Calculated mean nearest-neighbour distance, shear modulus and bulk modulus of crystals that contain nickel

This section reports the mean nearest-neighbour distance, shear modulus and bulk modulus of 15 crystals that contain nickel. The values were computed at the SevenNet-l3i5 level using SevenNet 0.13.0. The mean atomic mass is not a calculated result. It follows directly from the chemical formula.

```
crystal,structure,mean nearest-neighbour distance (Å),shear modulus (GPa),bulk modulus (GPa),mean atomic mass (u)
Y4NiPt3Sb4,P-43m,2.8068,37,96,123.88
NiPt3As8,R-3,2.4448,46,132,103.61
Ni2CuAgSn4,P2/m,2.6000,22,76,95.46
HfCoNiSi2,I-4m2,2.3813,52,200,70.46
Co2NiRh,P3m1,2.4745,77,226,69.87
MgNi2Sn,Heusler,2.6668,22,116,65.10
Ni2PtSi4Ge,P2/m,2.3455,41,141,62.18
Ni3Se2S,P3m1,2.2319,10,70,61.01
MnCoNi6,P4/mmm,2.4865,86,181,58.25
Al4CoNiRh2,I4mm,2.5299,52,177,53.92
CoNiPtSi6,Imm2,2.3435,25,150,53.47
NiPd3Si8,Cmmm,2.4036,7,126,50.22
MgZnNi,Imma,2.5715,42,103,49.46
FeNi3O4,Pm-3m,2.1321,93,241,36.99
CoNi3O6,R3,1.9045,50,183,33.10
```

The bulk modulus ranges from 70 GPa for Ni3Se2S to 241 GPa for FeNi3O4. Where the bulk modulus is higher, the shear modulus is mostly higher too. The tendency does not hold for CoNiPtSi6 and MgZnNi. Of the two, CoNiPtSi6 has the higher bulk modulus, at 150 GPa compared with 103 GPa. Its shear modulus, however, is lower: 25 GPa compared with 42 GPa. MnCoNi6 and CoNi3O6 have nearly the same bulk modulus, at 181 GPa and 183 GPa. Their shear moduli, however, differ clearly: 86 GPa and 50 GPa.